Computed volume per atom and band gap of crystals that contain barium

The table below lists the volume per atom and band gap of 9 crystals that contain barium, calculated with PBEsol in the unnamed code. The mean atomic mass in the table is not a result of the calculations. It follows directly from the chemical formula.

```
crystal     structure  mean atomic mass (u)  volume per atom (Å³)  band gap (eV)
BaCu2PbTe4       Imma                 122.8                 28.75            0.0
BaMoSb2        I4/mmm                 119.2                 27.89            0.0
BaAuO2           C2/m                  91.6                 17.59            1.2
BaCu4As2         R-3m                  77.3                 17.32            0.0
Ba2LaNbO6       Fm-3m                  60.2                 16.13            3.1
BaTiSO2        P4/mmm                  49.9                 15.76            0.5
Ba3SrTa2O9      P-3m1                  67.0                 15.36            3.5
BaAl2O4        P6_322                  36.5                 14.75            4.0
BaCaO4           Cmmm                  40.2                 14.21            2.4
```

The largest volume per atom in the table belongs to BaCu2PbTe4 and the smallest volume per atom to BaCaO4. The volume per atom and the mean atomic mass tend to move together in this table, although not every pair of crystals follows the pattern. Not every pair fits. Take Ba2LaNbO6 (volume per atom 16.13 Å³, mean atomic mass 60.2 u) and Ba3SrTa2O9 (volume per atom 15.36 Å³, mean atomic mass 67.0 u): Ba2LaNbO6 has the larger volume per atom, yet its mean atomic mass is lower. Averaged over the 6 crystals that contain oxygen, the volume per atom comes to 15.63 Å³. The other crystals average 24.65 Å³.